### Calculated values of maximum zone-centre phonon frequency without LO shift, mean nearest-neighbour distance and minimum optical phonon frequency for crystals of space group P3m1

The following table gives the maximum zone-centre phonon frequency without LO shift, mean nearest-neighbour distance and minimum optical phonon frequency for 9 crystals of space group P3m1. These values come from MACE-MPA-0 calculations carried out in MACE.

| crystal | max. phonon at Γ, no LO shift (cm⁻¹) | mean nearest-neighbour distance (Å) | min. optical phonon at Γ (cm⁻¹) |
|---|---|---|---|
| TiPb2C3 | 1067.3 | 2.0583 | -441.4 |
| GaIn5SbAs5 | 227.3 | 2.6494 | 25.5 |
| CuAg2Bi | 160.5 | 2.7816 | 34.7 |
| La2Y2Sc2O9 | 606.6 | 2.2528 | 36.6 |
| AgAuPd2Sb2 | 121.9 | 2.8359 | 45.1 |
| Zn2TeS | 259.2 | 2.4423 | 53.4 |
| Co3Ni4Si4 | 400.9 | 2.2981 | 73.0 |
| Al2GaP3 | 435.8 | 2.3781 | 82.7 |
| TaNbAsP | 263.4 | 2.5456 | 117.3 |

TiPb2C3 has the highest maximum zone-centre phonon frequency without LO shift in the table, and AgAuPd2Sb2 has the lowest maximum zone-centre phonon frequency without LO shift. A larger mean nearest-neighbour distance is, in most cases, accompanied by a lower maximum zone-centre phonon frequency without LO shift. The trend does not hold for Al2GaP3 and Co3Ni4Si4. Although the mean nearest-neighbour distance of Al2GaP3 is larger (2.3781 Å compared with 2.2981 Å), its maximum zone-centre phonon frequency without LO shift is higher, at 435.8 cm⁻¹ against 400.9 cm⁻¹.

In the table, imaginary phonon frequencies are listed as negative values. Their presence shows that the structure is unstable in the given form.